Density of states near the Fermi level and volume per atom calculated for crystals of two elements

Calculated values of the density of states near the Fermi level and volume per atom are reported for 15 crystals of two elements. VASP was used throughout, with PBEsol as the method.

| crystal | structure | DOS within 0.2 eV of the Fermi level (states/eV per atom) | volume per atom (Å³) |
|---|---|---|---|
| HoP | rock salt | 8.3 | 21.32 |
| Mg5Au | R32 | 0.3 | 19.80 |
| Ti3Ni2 | P-3m1 | 1.4 | 14.80 |
| InCu2 | P6/mmm | 0.2 | 14.64 |
| CaHg3 | Cu3Au type | 0.5 | 24.03 |
| W2Mo3 | R-3m | 0.8 | 15.90 |
| MnMo | CsCl type | 1.5 | 12.89 |
| GaBi | R-3m | 0.5 | 25.45 |
| YSn3 | Fm-3m | 0.7 | 26.60 |
| Al2Co | I4_1/amd | 0.6 | 13.64 |
| SnPb | rock salt | 0.6 | 30.13 |
| InBi | P4/mmm | 0.5 | 28.62 |
| LaSi2 | I4/mmm | 0.5 | 24.49 |
| GaPb | C2/m | 0.4 | 24.09 |
| GaGe | wurtzite | 0.4 | 22.23 |

The largest volume per atom in the table is found for SnPb (30.13 Å³), and the smallest for MnMo (12.89 Å³). Within this set, the density of states near the Fermi level and the volume per atom appear to be unrelated.